All the values in the table below come from calculations, not measurements: PBEsol in Quantum ESPRESSO 7.5 was used to work out the density of states near the Fermi level, maximum atomic spin moment, work function and mean nearest-neighbour distance of 9 films that contain vanadium.

```
crystal        crystal structure                    film  DOS within 0.2 eV of the Fermi level (states/eV per atom)  max. spin moment of an atom (μB)  work function (eV)  mean nearest-neighbour distance (Å)
Sc2V(11-20)                P-6m2                  11.7 Å                                                       1.10                             2.131               3.781                                 2.77
VPtSi(110)                     –  8 Å, Si at the surface                                                       0.81                             1.543               4.641                                 2.44
TaVO4(100)                  Cmmm                  13.1 Å                                                       0.41                             1.367               4.359                                 1.91
NbVO4(110)                I4_1md                   9.4 Å                                                       0.43                             1.318               5.280                                 1.90
Hf2V2SO7(010)                  –  13 Å, S at the surface                                                       0.54                             0.998               5.432                                 1.98
VSi2(0001)                P6_222                   8.5 Å                                                       0.67                             0.833               4.203                                 2.46
NbVSe4(100)                 Cmmm                  13.0 Å                                                       0.74                             0.786               4.870                                 2.45
TiVO4(100)               P-42_1m                   4.6 Å                                                       0.39                             0.643               5.190                                 1.79
VO2(001)                P4_2/mnm                   4.2 Å                                                       0.37                             0.586               4.809                                 1.80
```

The highest density of states near the Fermi level in this table is that of Sc2V(11-20), 1.10 states/eV per atom, while the lowest is that of VO2(001), 0.37 states/eV per atom. The density of states near the Fermi level and the mean nearest-neighbour distance tend to rise together in this table, although not without exception.

Compare VPtSi(110) with VSi2(0001). Although VPtSi(110) has the higher density of states near the Fermi level of the two (0.81 states/eV per atom and 0.67 states/eV per atom), its mean nearest-neighbour distance of 2.44 Å is smaller than the 2.46 Å of VSi2(0001). The 5 crystals that contain oxygen have a mean density of states near the Fermi level of 0.43 states/eV per atom, while the rest have a mean of 0.83 states/eV per atom.